### Band gap and volume per atom for a set of crystals with the wurtzite structure

Below are 11 crystals with the wurtzite structure with their band gap and volume per atom. The values come from r2SCAN calculations run in the unnamed plane-wave code. The mean atomic mass is given for reference. It is derived from the formula, not computed.

```
crystal  mean atomic mass (u)  band gap (eV)  volume per atom (Å³)
SiN                     21.05            0.0                  9.65
MgO                     20.15            4.2                 11.80
GaC                     40.87            0.0                 12.55
HfC                     95.25            0.0                 14.79
AlP                     28.98            2.3                 20.56
MgSe                    51.64            3.4                 26.31
CdSe                    95.69            1.1                 28.87
SnSe                    98.84            1.0                 34.42
InSb                   118.29            0.1                 35.24
SnTe                   123.16            0.7                 40.91
PbTe                   167.40            1.4                 42.99
```

Sorted by volume per atom, the crystals show no orderly pattern in their band gaps.